Table of band gaps for crystals of space group R3m

For 19 crystals of space group R3m, band gaps were calculated with r2SCAN in GPAW and are given in the table. These calculations used structures relaxed previously with PBEsol. The mean atomic mass was not calculated but followed from the formula.

```
crystal	mean atomic mass (u)	band gap (eV)
SiGe2Sn	73.01	0.00
HfCrSiC	67.65	0.00
Si2GeN4	26.40	3.13
GaInAsN	68.37	0.00
SiPbC2	64.83	0.82
Hf2GeN4	69.38	0.73
KBrO3	33.40	3.93
VMoC	52.97	0.00
NaSbTeSe	87.83	1.11
Mg2Hg2TeSe3	101.79	0.45
Zn2PI	72.16	1.34
HgSbAs	132.42	0.00
GaInSbP	84.32	0.00
ZnCdTeSe	96.09	1.27
Zr2AuIrSn2	134.84	1.30
SiGeSn2	84.53	0.24
Hg2TeSe	151.94	0.00
SnGeSiC	57.86	0.00
Zn2TeS	72.60	0.80
```

The mean atomic mass and the band gap did not follow each other in any clear way here.